# Calculated surface energy and mean nearest-neighbour distance of films that contain sulfur

The following table reports calculated surface energy and mean nearest-neighbour distance for 10 films that contain sulfur. The calculations were made with SevenNet-l3i5, and SevenNet was used throughout.

| crystal | crystal structure | film | surface energy (J/m²) | mean nearest-neighbour distance (Å) |
|---|---|---|---|---|
| CdSO4(100) | Pmn2_1 | 9.9 Å | 0.32 | 1.6182 |
| Ni3S2(0001) | R32 | 9.5 Å | 0.93 | 2.2175 |
| LaCuSO(100) | P4/nmm | 5.9 Å | 0.72 | 2.2718 |
| PtS(101) | P4_2/mmc | 9.0 Å | 0.65 | 2.2997 |
| MnZnS2(11-20) | P3m1 | 3.8 Å | 0.30 | 2.3001 |
| Zn2SeS(11-20) | R3m | 3.9 Å | 0.30 | 2.3087 |
| Mg2TeS(010) | Cm | 6.5 Å | 0.36 | 2.5101 |
| Cd5Se2S3(11-20) | R3m | 8.4 Å | 0.30 | 2.5383 |
| MnS(001) | rock salt | 20.4 Å | 0.22 | 2.5392 |
| NaSnS2(11-20) | R-3m | 7.7 Å | 0.06 | 2.5979 |

Of the crystals in the table, NaSnS2(11-20) has the largest mean nearest-neighbour distance, at 2.5979 Å, and CdSO4(100) the smallest, at 1.6182 Å. Taken as a whole, the table shows a lower surface energy for crystals whose mean nearest-neighbour distance is larger. An exception is found in LaCuSO(100) and CdSO4(100). The mean nearest-neighbour distance of LaCuSO(100) is larger (2.2718 Å against 1.6182 Å), but its surface energy, at 0.72 J/m², is higher than that of CdSO4(100), at 0.32 J/m². With respect to mean nearest-neighbour distance, PtS(101) and MnZnS2(11-20) are almost alike, at 2.2997 Å and 2.3001 Å. With respect to surface energy, they are not: 0.65 J/m² against 0.30 J/m².